The following table summarises calculated mean nearest-neighbour distance and density for 17 crystals that contain silver, obtained with PBE in VASP 6.6.1. Of the quantities in the table, the mean atomic mass is the one that follows from the formula rather than from a calculation.

```
crystal,mean atomic mass (u),mean nearest-neighbour distance (Å),density (g/cm³)
Ag3Ir (Cu3Au type),129.0,2.8725,12.8
AlAgPt2Mo12 (P2/m),104.8,2.5479,11.1
Ag4Bi (Ccce),128.1,2.8780,9.7
CdAg (P-3m1),110.1,2.9437,9.2
In4Ni6AgPd (Pmm2),85.5,2.5690,8.4
NiAg2O2 (R-3m),61.3,2.2336,8.2
AlNiCuAg (F-43m),64.3,2.6093,7.8
In2Ag (P6/mmm),112.5,3.0356,7.7
Al3Co2Ag2 (Cm),59.2,2.4856,6.7
ZnAgSi (P-6m2),67.1,2.6023,6.5
Ag3NO4 (P-43n),50.2,1.7762,6.4
Li2MgAg3 (P-3m1),60.3,2.7693,5.9
YAgO3 (P6_3cm),49.0,2.1063,5.8
GaInAg2Te4 (I-4),113.8,2.7361,5.7
LiAgF2 (P4/mmm),38.2,2.3732,4.6
LiAgBrCl (P3m1),57.5,2.5311,3.6
Rb2InAgCl6 (Fm-3m),60.6,2.8069,3.4
```

On the whole, the mean atomic mass follows the mean nearest-neighbour distance, with crystals of larger mean nearest-neighbour distance mostly showing a higher mean atomic mass. The trend does not hold for every pair. For Li2MgAg3 the mean nearest-neighbour distance is 2.7693 Å, larger than the 2.5479 Å of AlAgPt2Mo12, but the mean atomic mass of Li2MgAg3 is 60.3 u, which is lower than the 104.8 u found for AlAgPt2Mo12. At 3.0356 Å, the mean nearest-neighbour distance of In2Ag is largest among these crystals, and at 1.7762 Å, that of Ag3NO4 is smallest. For Li2MgAg3 and GaInAg2Te4, the mean nearest-neighbour distance takes almost the same value (2.7693 Å and 2.7361 Å), whereas the mean atomic mass clearly does not (60.3 u and 113.8 u).